For this screening we calculated the formation energy, mean nearest-neighbour distance, density and minimum direct gap of 6 crystals that contain cobalt using PBE as implemented in Quantum ESPRESSO, and the results are collected in the table. The calculations cover every crystal listed, but they don't show whether each one can be made, and some exist only on paper so far.

| crystal | formation energy (eV/atom) | mean nearest-neighbour distance (Å) | density (g/cm³) | minimum direct gap (eV) |
|---|---|---|---|---|
| Zr2Co2SbAs (R3m) | -0.78 | 2.531 | 7.749 | 1.1 |
| CoAgO2 (P6_3/mmc) | -0.77 | 1.981 | 7.337 | 0.5 |
| Li2CoRhO4 (C2/m) | -1.31 | 1.997 | 5.575 | 1.0 |
| V2MnCoAs2 (R3m) | -0.40 | 2.361 | 7.181 | 0.2 |
| LiCoO2 (P6_3mc) | -1.48 | 1.968 | 4.891 | 1.1 |
| VCoSi (half-Heusler) | -0.55 | 2.346 | 5.763 | 1.0 |

Zr2Co2SbAs stands out with the highest density in the table (7.749 g/cm³), and LiCoO2 has the lowest density (4.891 g/cm³). Crystals with a higher density mostly have a larger mean nearest-neighbour distance as well, though the trend is not strict. Not every crystal fits, though. CoAgO2 has a density of 7.337 g/cm³ against 5.763 g/cm³ for VCoSi, but its mean nearest-neighbour distance, at 1.981 Å, is smaller than the 2.346 Å of VCoSi.